For 17 films that contain gallium, the mean nearest-neighbour distance, surface energy, electron affinity and band gap given here were computed with PBEsol, using the unnamed plane-wave code.

| crystal | crystal structure | film | mean nearest-neighbour distance (Å) | surface energy (J/m²) | electron affinity (eV) | band gap (eV) |
|---|---|---|---|---|---|---|
| Al4GaAsP4(11-20) | R3m | 5.8 Å | 2.351 | 1.0 | 5.203 | 0.332 |
| AlGaIn3As5(010) | Cm | 6.3 Å | 2.510 | 0.7 | 4.699 | 0.339 |
| GaIn3N4(11-20) | R3m | 8.6 Å | 2.033 | 1.4 | 4.749 | 0.467 |
| GaIn3P4(010) | Cm | 6.1 Å | 2.440 | 0.8 | 4.756 | 0.499 |
| AlGa2BAs4(11-20) | P3m1 | 9.6 Å | 2.283 | 0.5 | 4.182 | 0.835 |
| GaIn2AsP2(010) | Cc | 18.5 Å | 2.432 | 0.7 | 4.182 | 0.928 |
| AlGaIn2As4(010) | Cm | 8.3 Å | 2.488 | 0.6 | 4.021 | 1.041 |
| Al2Ga2InSb5(11-20) | R3m | 4.4 Å | 2.630 | 0.5 | 3.795 | 1.160 |
| GaIn4Sb3As2(010) | Cm | 4.4 Å | 2.608 | 0.4 | 3.736 | 1.178 |
| GaAlN2(11-20) | R3m | 4.7 Å | 1.836 | 2.3 | 4.023 | 1.386 |
| Ga2InAs3(100) | Imm2 | 4.1 Å | 2.434 | 0.5 | 3.657 | 1.521 |
| GaN(110) | zinc blende | 11.3 Å | 1.912 | 1.9 | 4.263 | 1.553 |
| Ga5As3P2(11-20) | R3m | 3.9 Å | 2.343 | 0.6 | 3.751 | 1.609 |
| AlGaIn2As3P(010) | Cm | 4.1 Å | 2.412 | 0.5 | 3.697 | 1.650 |
| GaInO3(0001) | R-3 | 18.8 Å | 1.986 | 1.2 | 4.542 | 1.699 |
| Ga2AsN(11-20) | R3m | 3.6 Å | 1.991 | 0.3 | 3.449 | 2.038 |
| AlGaO3(010) | Cc | 5.6 Å | 1.720 | 1.1 | 4.012 | 3.152 |

No crystal here exceeds Al4GaAsP4(11-20) in electron affinity, and none falls below Ga2AsN(11-20), whose value of 3.449 eV compares with 5.203 eV for Al4GaAsP4(11-20). There is a broad tendency for the surface energy to follow the electron affinity, so that a larger electron affinity mostly comes with a higher surface energy.

Compare GaIn3P4(010) with GaAlN2(11-20). The former has the larger electron affinity, 4.756 eV against 4.023 eV, but its surface energy is lower, 0.8 J/m² against 2.3 J/m². Al4GaAsP4(11-20) is also an exception when set beside GaN(110), because its electron affinity of 5.203 eV is larger than the 4.263 eV of GaN(110) while its surface energy of 1.0 J/m² is lower than the 1.9 J/m² of GaN(110). With an electron affinity of 4.021 eV for AlGaIn2As4(010) and 4.023 eV for GaAlN2(11-20), the two are close in this respect, whereas the surface energy is 0.6 J/m² for AlGaIn2As4(010) and 2.3 J/m² for GaAlN2(11-20).